What follows is a table of 7 crystals with the zinc-blende structure. The density and volume per atom given for each were calculated in VASP 6.6.1 with LAK.

```
crystal  density (g/cm³)  volume per atom (Å³)
BN                  3.45                  5.97
BAs                 5.05                 14.08
ZnS                 3.98                 20.33
ZnSe                5.04                 23.80
TiSe                4.30                 24.49
GaSb                5.19                 30.63
CdTe                5.30                 37.58
```

The volume per atom spans a range from 5.97 Å³ for BN up to 37.58 Å³ for CdTe. On the whole, the density is higher where the volume per atom is larger. This is a tendency, not a strict law. Exceptions exist, and TiSe and BAs provide one. Although TiSe has the larger volume per atom of the two, 24.49 Å³ against 14.08 Å³, its density of 4.30 g/cm³ is lower than that of BAs, 5.05 g/cm³. Density follows directly from two quantities: the mean atomic mass and the volume per atom. Dividing the first, in u, by the second, in Å³, and multiplying by 1.6605 yields the density in g/cm³.